## A comparison of band gap and formation energy across crystals of space group C2/c

Using PBE in SIESTA, I worked out the band gap and formation energy for 12 crystals of space group C2/c, and these calculated values make up the table below. It is worth bearing in mind that PBE usually gives band gaps smaller than those measured. It should be remembered that these calculations cannot tell us whether every one of these crystals can be made. Some are known only on paper.

| crystal | band gap (eV) | formation energy (eV/atom) |
|---|---|---|
| Li2HfO3 | 4.357 | -2.864 |
| Zr3HfO8 | 4.016 | -3.485 |
| NaInSi2O6 | 3.332 | -2.316 |
| GeO2 | 2.972 | -1.377 |
| SbPO5 | 2.070 | -1.478 |
| NiH2SeO5 | 1.101 | -0.711 |
| Mo2F5 | 0.680 | -1.904 |
| CsFeTe2 | 0.386 | -0.556 |
| CoH2SeO5 | 0.256 | -0.714 |
| TiTa2W | 0.000 | 0.003 |
| Mg2Zn | 0.000 | -0.011 |
| ZrTa2C3 | 0.000 | -0.813 |

On the whole, crystals with a larger band gap have a lower formation energy, although the pattern is not perfect. One exception concerns CsFeTe2 and ZrTa2C3. The band gap is larger for CsFeTe2 (0.386 eV) than for ZrTa2C3 (0.000 eV), while the formation energy of CsFeTe2, at -0.556 eV/atom, is higher than that of ZrTa2C3, at -0.813 eV/atom. A further exception is found with GeO2 and Mo2F5. Here GeO2 has the larger band gap (2.972 eV against 0.680 eV), yet its formation energy is higher than that of Mo2F5 (-1.377 eV/atom against -1.904 eV/atom). The 7 crystals that contain oxygen have a mean formation energy of -1.849 eV/atom, whereas the others have a mean of -0.656 eV/atom. The formation energy is highest for TiTa2W, at 0.003 eV/atom, and lowest for Zr3HfO8, at -3.485 eV/atom.